The numbers below are calculated, not measured. They give elastic constant C11, volume per atom and Debye temperature for 13 crystals that contain gallium, from PET-OMat-S runs in UPET 0.3.1.

```
crystal,C11 (GPa),volume per atom (Å³),elastic Debye temperature (K)
GaAgSe2 (P-4m2),76.94,25.78,206.4
Ga2IrRu (P4/mmm),338.49,14.03,360.1
AlGaCo2 (Heusler),226.00,11.76,470.7
Cr3GaN (Pm-3m),353.38,11.21,505.7
Al4GaSb2As3 (R3m),102.41,26.09,312.5
GaNi6Si2 (P-62m),307.07,11.30,459.6
AlGa2As2P (P3m1),127.54,22.74,364.6
Ga3Ag2 (P-3m1),79.97,19.40,135.0
Ga2SiS (I-42d),93.38,22.29,374.2
Ga4As3 (R-3m),62.53,19.99,124.8
NbGa12 (Im-3),82.54,17.96,202.1
SrLi2Ga (R-3m),46.04,24.64,196.9
LiGaSi (half-Heusler),111.56,16.91,475.9
```

Crystals with a higher elastic constant C11 mostly have a higher Debye temperature as well. It's a tendency, not a rule. LiGaSi and Ga2IrRu are a counterexample. With 338.49 GPa against 111.56 GPa, Ga2IrRu has the higher elastic constant C11. But its Debye temperature is lower: 360.1 K, against 475.9 K for LiGaSi. Cr3GaN has the highest elastic constant C11, at 353.38 GPa. SrLi2Ga has the lowest, at 46.04 GPa.